The table below lists the mean nearest-neighbour distance, elastic constant C13 and elastic constant C12 of 8 crystals of space group P3m1 that contain oxygen, calculated with rVV10 in the unnamed code.

\begin{tabular}{lrrr}
\hline
crystal & mean nearest-neighbour distance (Å) & C13 (GPa) & C12 (GPa) \\
\hline
W2MoO6 & 2.06 & 15.3 & 167.2 \\
HfZnGe2O5 & 2.05 & 18.9 & 100.1 \\
ZnGe2SnO5 & 2.05 & 20.7 & 106.1 \\
PtSO & 2.25 & 40.3 & 75.5 \\
Pt4SeS3O4 & 2.26 & 43.0 & 74.7 \\
Pt4Se3SO4 & 2.29 & 48.9 & 74.1 \\
PtSeO & 2.33 & 51.7 & 74.3 \\
PtTeO & 2.46 & 69.6 & 83.0 \\
\hline
\end{tabular}

In the series PtSO 2.25 Å, PtSeO 2.33 Å, PtTeO 2.46 Å, one element is replaced by the next heavier member of its group, and the mean nearest-neighbour distance rises at each step. Crystals with a larger mean nearest-neighbour distance tend to have a higher elastic constant C13 as well. One counterexample is W2MoO6, whose mean nearest-neighbour distance of 2.06 Å is larger than that of ZnGe2SnO5 (2.05 Å). Its elastic constant C13 of 15.3 GPa is nevertheless lower than the 20.7 GPa found for ZnGe2SnO5.